Comparing crystals that contain antimony by band gaps

Below you will find 14 crystals that contain antimony. Their band gaps were calculated with HSE06, and VASP was the program used. For the geometry, the structures were taken as relaxed earlier with r2SCAN. Keep in mind that the mean atomic mass needs no calculation of this kind, since the formula already fixes it.

```
crystal	structure	band gap (eV)	mean atomic mass (u)
CdSnSb2	Pmn2_1	0.0	118.7
Al2InSb3	I-4m2	1.5	89.0
GaIn5Sb3As3	Cm	0.0	102.8
KMgSb	P4/nmm	1.9	61.7
CdSb	Pbca	0.6	117.1
Bi7Sb	R3m	0.0	198.1
Ga4Sb3As	Pmm2	0.7	89.9
Na3SbS4	I-43m	3.2	39.9
In5Sb3P2	Imm2	0.4	100.1
BiSbSe4	Cmcm	1.1	107.8
RuSb2	Pnnm	0.5	114.9
Au3SbO4	P-43n	0.0	97.1
AlGaIn2Sb2As2	P-4m2	0.7	90.0
AlGaIn2Sb4	Pm	0.5	101.7
```

One trend stands out: when the mean atomic mass is higher, the band gap is in most cases smaller. Looking closely, CdSb and Au3SbO4 do not fit the pattern. The mean atomic mass is 117.1 u for CdSb and 97.1 u for Au3SbO4, while the band gap is 0.6 eV for CdSb and 0.0 eV for Au3SbO4, so the band gap of CdSb is larger.